The 7 films with (010) faces in the table below were treated with r2SCAN in the unnamed plane-wave code, and their calculated mean nearest-neighbour distance and work function are listed.

| crystal | crystal structure | film | mean nearest-neighbour distance (Å) | work function (eV) |
|---|---|---|---|---|
| Y2AlRe2Sb(010) | Amm2 | 6.3 Å | 2.66 | 3.8 |
| ZnCdO2(010) | Pmn2_1 | 18.3 Å | 1.99 | 5.5 |
| NiPtSiGe(010) | Pmc2_1 | 11.9 Å | 2.35 | 4.7 |
| GaNiPdAs(010) | Pmn2_1 | 11.3 Å | 2.40 | 4.9 |
| TiNbO4(010) | Cmmm | 6.8 Å | 1.91 | 4.0 |
| PdPtGe2(010) | – | 7 Å, Pd at the surface | 2.47 | 4.7 |
| TaW(010) | P2/m | 20.4 Å | 2.73 | 4.8 |

For the crystals in the table, the mean nearest-neighbour distance and the work function appear to be unrelated. At 5.5 eV, the work function of ZnCdO2(010) is the largest in the set. The smallest value, 3.8 eV, belongs to Y2AlRe2Sb(010).